**Crystals that contain sodium, calculated net spin moments per atom**

For 10 crystals that contain sodium we have calculated the net spin moments per atom with r2SCAN, and the runs were done in the unnamed code. The results are tabulated below. These runs used structures relaxed previously with PBEsol. No calculation was needed for the mean atomic mass, which is fixed by the formula.

| crystal | structure | net moment per atom (μB) | mean atomic mass (u) |
|---|---|---|---|
| Na2Cu2TeO6 | C2/m | 0.000 | 36.06 |
| Na2CeYSe4 | C2/m | 0.125 | 73.86 |
| RbNaCuBr4 | I-4m2 | 0.142 | 70.23 |
| NaTiSe2 | R-3m | 0.249 | 57.20 |
| Na2VCS | P-6m2 | 0.306 | 28.20 |
| Na6MnO4 | P6_3mc | 0.455 | 23.35 |
| Na2MnN2 | P-3m1 | 0.475 | 25.79 |
| NaLiCr2F8 | Immm | 0.500 | 23.83 |
| NaCrF4 | Cmmm | 0.500 | 25.16 |
| Na2MnCl4 | Pbam | 0.714 | 34.67 |

Net spin moment per atom runs from 0.000 μB for Na2Cu2TeO6 up to 0.714 μB for Na2MnCl4. By and large, the net spin moment per atom falls as the mean atomic mass rises. Crystals whose mean atomic mass is higher tend to have a net spin moment per atom that is smaller. It does not hold for Na2MnCl4 against Na6MnO4: mean atomic mass 34.67 u against 23.35 u, but net spin moment per atom 0.714 μB against 0.455 μB, so the net spin moment per atom of Na2MnCl4 is larger. RbNaCuBr4 and Na2Cu2TeO6 also break the pattern. Although RbNaCuBr4 has a higher mean atomic mass than Na2Cu2TeO6 (70.23 u and 36.06 u respectively), its net spin moment per atom is larger: 0.142 μB, compared with 0.000 μB.